### Values of mean nearest-neighbour distance and formation energy for crystals that contain silicon

For 12 crystals that contain silicon, the mean nearest-neighbour distance and formation energy were computed with SevenNet-l3i5 using SevenNet, and the results are given in the table.

```
crystal	structure	mean nearest-neighbour distance (Å)	formation energy (eV/atom)
Al2SiO5	Cmcm	1.7934	-2.8350
Al2SiO5	C2/c	1.7964	-2.8485
HfZn2SiO6	R3	1.8927	-2.3121
In2CdSiO6	P-6m2	1.9583	-1.4988
TiSi3SnC3	P3m1	2.0123	0.3479
SiPb2O4	I4/mmm	2.0464	-1.6364
CoPtSi2	Pmn2_1	2.3340	-0.5951
CoPd3Si4	P4mm	2.4075	-0.4169
CoWSi	Amm2	2.4272	-0.3388
NiPt4W2Si5	Pm	2.4359	-0.4380
SiGe4Sn	C2	2.4868	0.1769
HfTiNiSi2	I-4m2	2.4919	-0.6768
```

The highest formation energy belongs to TiSi3SnC3 (0.3479 eV/atom), the lowest to Al2SiO5 (C2/c) (-2.8485 eV/atom). A larger mean nearest-neighbour distance tends to go with a higher formation energy, although the relation is not strict. Compared with TiSi3SnC3, HfTiNiSi2 has a larger mean nearest-neighbour distance (2.4919 Å versus 2.0123 Å) but a lower formation energy (-0.6768 eV/atom versus 0.3479 eV/atom), contrary to the general pattern. Separating the 5 crystals that contain oxygen from the rest gives mean formation energy values of -2.2262 eV/atom and -0.2773 eV/atom respectively.